# Calculated minimum direct gaps for crystals of three elements

The table lists 7 crystals of three elements with their minimum direct gaps, calculated with PBE in CP2K. Before these calculations, the crystal structures had been relaxed with PBEsol. The mean atomic mass was obtained from the chemical formula rather than from the calculations.

```
crystal	structure	mean atomic mass (u)	minimum direct gap (eV)
W2MoO9	P-3m1	50.64	0.6
ZrHf3S8	Amm2	73.60	0.8
HfSn3O8	P-4m2	55.22	1.4
Sc3In2N5	I4/mmm	43.45	0.4
HfSi3C4	P3m1	38.85	1.0
La3ReO8	Cmcm	60.91	1.9
ZrSiO4	P2	30.55	4.7
```

Sorting the crystals by mean atomic mass gives no clear pattern in their minimum direct gap. Among these crystals, Sc3In2N5 has the smallest minimum direct gap, 0.4 eV, while that of ZrSiO4 is largest, 4.7 eV. Averaged over the 4 crystals that contain oxygen, the minimum direct gap is 2.1 eV. For the remaining crystals the mean is 0.7 eV.